Table of defect formation energy, outward shift of the neighbours and maximum shift of a host atom for point defects in crystals that contain tin

Below are calculated values of defect formation energy, outward shift of the neighbours and maximum shift of a host atom for 9 point defects in crystals that contain tin. The calculations used PBEsol in VASP 6.6.1.

```
crystal     crystal structure                                       defect  defect formation energy (eV)  mean outward shift of neighbours (Å)  max. shift of a host atom (Å)
Si9SnC2                    Cm   C vacancy (next to 4 Si), cell of 35 atoms                         0.499                                  -0.2                            1.4
Pt2Sn3               P6_3/mmc          Sn-on-Pt antisite, cell of 30 atoms                         2.883                                   0.2                            0.2
Si4Ge5Sn                  R3m   Si vacancy (site 1 of 4), cell of 29 atoms                         2.483                                  -0.3                            0.5
HfSnTe2S2                Imma          Sn-on-Te antisite, cell of 24 atoms                         0.669                                   0.0                            0.5
SiGe2Sn3N8                 Pm   Ge vacancy (site 2 of 2), cell of 27 atoms                         8.486                                   0.1                            0.4
Hf2CoAuSn2                R3m  Hf vacancy (10-fold site), cell of 23 atoms                         4.160                                   0.0                            0.1
Ba2TiSnO6                Amm2                 Ba vacancy, cell of 29 atoms                         9.038                                   0.1                            0.1
SiGe3Sn2N8                 Cm    N vacancy (site 6 of 6), cell of 27 atoms                         1.875                                   0.0                            0.2
SnSiO4                P-42_1m          Sn-on-Si antisite, cell of 24 atoms                         3.647                                   0.2                            0.2
```

Where the maximum shift of a host atom is larger, the defect formation energy is mostly lower. The Ge vacancy in SiGe2Sn3N8 has a larger maximum shift of a host atom than the Sn-on-Pt antisite in Pt2Sn3, at 0.4 Å against 0.2 Å. Yet its defect formation energy is higher, at 8.486 eV against 2.883 eV. The defect formation energy is highest for the Ba vacancy in Ba2TiSnO6, with 9.038 eV. It is lowest for the C vacancy in Si9SnC2, with 0.499 eV. The defects are neutral. Their energies are for atoms exchanged with the pure elements.